Numerical results for point defects in crystals that contain fluorine: maximum atomic spin moment and maximum gap near the Fermi level

Listed below are 12 point defects in crystals that contain fluorine with their maximum atomic spin moment and maximum gap near the Fermi level, calculated in CP2K at the PBE level. The geometries had been relaxed with PBEsol before the present calculations.

\begin{tabular}{lrrrr}
\hline
crystal & crystal structure & defect & max. spin moment of an atom (μB) & max. gap near the Fermi level (eV) \\
\hline
RbKAlAgF6 & F-43m & K vacancy, cell of 39 atoms & 0.2 & 3.705 \\
K2TiF6 & P-3m1 & F interstitial, cell of 28 atoms & 0.4 & 3.662 \\
CsAs4F13 & I-4 & O-doped, cell of 36 atoms & 0.5 & 3.380 \\
PbF2 & Immm & 6.25\% O, +1.6\% biaxial strain in the (110) plane & 0.5 & 3.050 \\
Cs2PtF6 & Fm-3m & 4.17\% O & 0.7 & 1.574 \\
AlTlF4 & P4/mmm & 12.5\% O & 0.7 & 2.731 \\
CaPbF4 & R-3m & In-doped, −1\% biaxial strain in the (0001) plane, cell of 24 atoms & 0.8 & 2.481 \\
SnF2 & P4\_12\_12 & 25\% In & 0.8 & 1.558 \\
RbYF4 & R-3m & Zr-doped, cell of 24 atoms & 1.1 & 6.389 \\
ZrVF6 & Fm-3m & Ta-doped, cell of 32 atoms & 2.9 & 0.421 \\
VF2 & rutile & H interstitial, +0.5\% biaxial strain in the (001) plane, cell of 25 atoms & 3.1 & 0.601 \\
Mn3NiF8 & P2/m & Ni-on-Mn antisite (site 2 of 2), cell of 24 atoms & 4.9 & 0.974 \\
\hline
\end{tabular}

Of all entries, Zr-doped RbYF4 has the largest maximum gap near the Fermi level (6.389 eV) and Ta-doped ZrVF6 the smallest maximum gap near the Fermi level (0.421 eV). The maximum atomic spin moment and the maximum gap near the Fermi level tend to move in opposite directions: where the maximum atomic spin moment is larger, the maximum gap near the Fermi level is mostly smaller. Zr-doped RbYF4 and PbF2 with 6.25% O depart from this tendency. The maximum atomic spin moment of Zr-doped RbYF4 is larger (1.1 μB against 0.5 μB), but its maximum gap near the Fermi level is larger (6.389 eV against 3.050 eV). The Ni-on-Mn antisite in Mn3NiF8 and Ta-doped ZrVF6 form another exception. Of the two, the Ni-on-Mn antisite in Mn3NiF8 has the larger maximum atomic spin moment, 4.9 μB against 2.9 μB, but its maximum gap near the Fermi level of 0.974 eV is larger than the 0.421 eV of Ta-doped ZrVF6.